### Minimum direct gap, lattice parameter c and volume per atom across crystals with the wurtzite structure

Using the unnamed code with r2SCAN+rVV10, the minimum direct gap, lattice parameter c and volume per atom were calculated for 12 crystals with the wurtzite structure, and the results are collected below. The values of mean atomic mass derive from the composition, not from the calculations.

```json
[
  {"crystal": "BN", "mean atomic mass (u)": 12, "minimum direct gap (eV)": 9.0, "c (Å)": 4.205, "volume per atom (Å³)": 5.882},
  {"crystal": "AlN", "mean atomic mass (u)": 20, "minimum direct gap (eV)": 4.9, "c (Å)": 4.972, "volume per atom (Å³)": 10.368},
  {"crystal": "ZnO", "mean atomic mass (u)": 41, "minimum direct gap (eV)": 1.2, "c (Å)": 5.196, "volume per atom (Å³)": 11.704},
  {"crystal": "SnC", "mean atomic mass (u)": 65, "minimum direct gap (eV)": 1.2, "c (Å)": 5.822, "volume per atom (Å³)": 15.931},
  {"crystal": "ZnS", "mean atomic mass (u)": 49, "minimum direct gap (eV)": 2.8, "c (Å)": 6.224, "volume per atom (Å³)": 19.360},
  {"crystal": "GaP", "mean atomic mass (u)": 50, "minimum direct gap (eV)": 1.7, "c (Å)": 6.321, "volume per atom (Å³)": 20.081},
  {"crystal": "AlP", "mean atomic mass (u)": 29, "minimum direct gap (eV)": 2.9, "c (Å)": 6.344, "volume per atom (Å³)": 20.456},
  {"crystal": "SiGe", "mean atomic mass (u)": 50, "minimum direct gap (eV)": 0.8, "c (Å)": 6.441, "volume per atom (Å³)": 21.145},
  {"crystal": "GaAs", "mean atomic mass (u)": 72, "minimum direct gap (eV)": 1.0, "c (Å)": 6.565, "volume per atom (Å³)": 22.499},
  {"crystal": "CdS", "mean atomic mass (u)": 72, "minimum direct gap (eV)": 1.6, "c (Å)": 6.736, "volume per atom (Å³)": 25.044},
  {"crystal": "InP", "mean atomic mass (u)": 73, "minimum direct gap (eV)": 1.1, "c (Å)": 6.824, "volume per atom (Å³)": 25.485},
  {"crystal": "InAs", "mean atomic mass (u)": 95, "minimum direct gap (eV)": 0.2, "c (Å)": 7.056, "volume per atom (Å³)": 28.122}
]
```

As a rule, though not without exception, the crystals with a larger minimum direct gap show a lower mean atomic mass. CdS and SiGe run against this tendency. The minimum direct gap of CdS is larger (1.6 eV against 0.8 eV), yet its mean atomic mass is higher (72 u against 50 u). A further exception concerns GaP and ZnO. GaP has the larger minimum direct gap (1.7 eV against 1.2 eV), yet its mean atomic mass (50 u) is higher than that of ZnO (41 u). Among the crystals listed, BN has the largest minimum direct gap (9.0 eV) and InAs the smallest (0.2 eV).